Computed values of band gaps across crystals of space group Pm that contain oxygen

Calculations with PBE in CP2K 2026.2 were carried out for 12 crystals of space group Pm that contain oxygen. The table gives the resulting band gaps. The column for mean atomic mass is computed from the formula of each crystal and is independent of the method used.

```
crystal	band gap (eV)	mean atomic mass (u)
Ti3SiO8	2.519	25.0
Cu2H2SO	0.000	29.5
HfTiSi2O8	1.698	34.2
HfTi3O8	2.823	37.5
GaAuH2O4	0.000	41.6
Al2BiAsO6	2.936	43.4
K2Y2S3O	2.358	46.0
Ta2NbPO10	1.185	46.1
BaTiO3	2.342	46.6
Zr3HfO8	4.226	48.3
Rb2Y2S3O	2.300	57.6
Cs2Y2S3O	1.986	69.5
```

In this table, the mean atomic mass shows no clear dependence on the band gap. Dividing the table into the 3 crystals that contain hafnium and the remainder gives mean band gaps of 2.916 eV and 1.736 eV, respectively. The sequence K2Y2S3O 2.358 eV, Rb2Y2S3O 2.300 eV, Cs2Y2S3O 1.986 eV replaces one element by the next heavier member of its group, and the band gap decreases at every step.